Computed maximum atomic spin moment, volume per atom and formation energy for crystals of space group Pnma

The table below collects the maximum atomic spin moment, volume per atom and formation energy for 8 crystals of space group Pnma, computed with PBE in VASP.

<table>
<tr><th>crystal</th><th>max. spin moment of an atom (μB)</th><th>volume per atom (Å³)</th><th>formation energy (eV/atom)</th></tr>
<tr><td>YCoSi</td><td>0.0</td><td>16.7</td><td>-0.729</td></tr>
<tr><td>ScCoGe</td><td>0.0</td><td>15.5</td><td>-0.723</td></tr>
<tr><td>Sc2VRhSi3</td><td>0.0</td><td>16.0</td><td>-0.780</td></tr>
<tr><td>VNiAs</td><td>0.0</td><td>13.1</td><td>-0.403</td></tr>
<tr><td>NbMnBC</td><td>0.0</td><td>9.5</td><td>-0.174</td></tr>
<tr><td>Cr2CoB2</td><td>0.0</td><td>9.2</td><td>-0.123</td></tr>
<tr><td>FeAs</td><td>1.1</td><td>13.5</td><td>-0.228</td></tr>
<tr><td>FePd3Sn2</td><td>2.8</td><td>17.1</td><td>-0.278</td></tr>
</table>

Of all the crystals here, Cr2CoB2 gives the highest formation energy, -0.123 eV/atom, and Sc2VRhSi3 the lowest formation energy, -0.780 eV/atom. As a rough rule in this table, a higher formation energy goes along with a smaller volume per atom, with some exceptions. One exception is FePd3Sn2 against ScCoGe: FePd3Sn2 has the higher formation energy (-0.278 eV/atom against -0.723 eV/atom), yet its volume per atom is larger, 17.1 Å³ against 15.5 Å³.